### Worked example with films that contain aluminium and their mean nearest-neighbour distance and surface energy

For this exercise we took 7 films that contain aluminium and calculated their mean nearest-neighbour distance and surface energy with SevenNet-l3i5, using SevenNet 0.13.0. The results are in the table.

```json
[
  {"crystal": "Al3AsP2(11-20)", "crystal structure": "P3m1", "film": "5.9 Å", "mean nearest-neighbour distance (Å)": 2.366, "surface energy (J/m²)": 0.86},
  {"crystal": "Mn2AlB2(100)", "crystal structure": "Cmmm", "film": "5.8 Å", "mean nearest-neighbour distance (Å)": 2.011, "surface energy (J/m²)": 2.80},
  {"crystal": "Al4GaAs5(11-20)", "crystal structure": "R3m", "film": "6.1 Å", "mean nearest-neighbour distance (Å)": 2.458, "surface energy (J/m²)": 0.67},
  {"crystal": "ScAlO3(11-20)", "crystal structure": "R-3", "film": "10.0 Å", "mean nearest-neighbour distance (Å)": 1.910, "surface energy (J/m²)": 1.38},
  {"crystal": "Al2Ga3P5(11-20)", "crystal structure": "R3m", "film": "3.9 Å", "mean nearest-neighbour distance (Å)": 2.316, "surface energy (J/m²)": 0.65},
  {"crystal": "AlInO3(010)", "crystal structure": "Cc", "film": "12.3 Å", "mean nearest-neighbour distance (Å)": 1.818, "surface energy (J/m²)": 1.17},
  {"crystal": "Al2Ga3As5(010)", "crystal structure": "Cm", "film": "4.0 Å", "mean nearest-neighbour distance (Å)": 2.424, "surface energy (J/m²)": 0.50}
]
```

- As a rule, a larger mean nearest-neighbour distance went along with a lower surface energy in this table. The rule was a tendency, and it had exceptions.
- Not all crystals followed this. Compared with AlInO3(010), Mn2AlB2(100) had a larger mean nearest-neighbour distance, 2.011 Å against 1.818 Å, and still a higher surface energy, 2.80 J/m² against 1.17 J/m².
- The 3 crystals that contain gallium had a mean surface energy of 0.61 J/m². For the other crystals the mean was 1.55 J/m².